The table below lists the electron affinity, band gap and ionisation energy of 13 films that contain zinc, and every value in it was calculated with HSE06@PBE in GPAW. For these calculations we started from crystal structures that had been relaxed with PBE.

```
crystal	crystal structure	film	electron affinity (eV)	band gap (eV)	ionisation energy (eV)
Mg3ZnO4(100)	I4/mmm	10.7 Å	2.193	4.0	6.20
Mg3Zn2Sn3O8(100)	–	8 Å, Sn at the surface	2.878	2.1	4.95
ZnWO4(001)	P2/c	5.0 Å	3.367	5.7	9.10
Zn2TeS(11-20)	R3m	6.2 Å	3.408	2.7	6.13
Zn2TeSe(11-20)	P3m1	8.4 Å	3.451	2.6	6.07
ZnCdSe2(11-20)	R3m	4.2 Å	3.518	2.9	6.47
Zn3Se2S(11-20)	P3m1	8.0 Å	3.578	3.0	6.57
ZnCdTeSe(11-20)	R3m	6.6 Å	3.745	2.3	6.00
ZnAs(001)	Pbca	7.6 Å	3.750	1.4	5.14
ZnCdHgS3(010)	Cm	8.1 Å	4.257	2.3	6.61
ZnHgS2(11-20)	R3m	8.1 Å	4.345	2.3	6.60
ZnSiP2(110)	I-42d	5.7 Å	5.019	0.9	5.95
ZnSnO3(001)	C2/m	7.7 Å	5.929	3.1	9.03
```

Reading down the column, we find that the band gap is largest for ZnWO4(001), at 5.7 eV, and smallest for ZnSiP2(110), at 0.9 eV. There is a clear trend between the band gap and the ionisation energy. On the whole, the crystals with a larger band gap also show a higher ionisation energy. An exception can be found in Mg3ZnO4(100) and ZnCdHgS3(010). With 4.0 eV, Mg3ZnO4(100) has a larger band gap than ZnCdHgS3(010) with 2.3 eV, yet its ionisation energy (6.20 eV) is lower than the ionisation energy of ZnCdHgS3(010) (6.61 eV).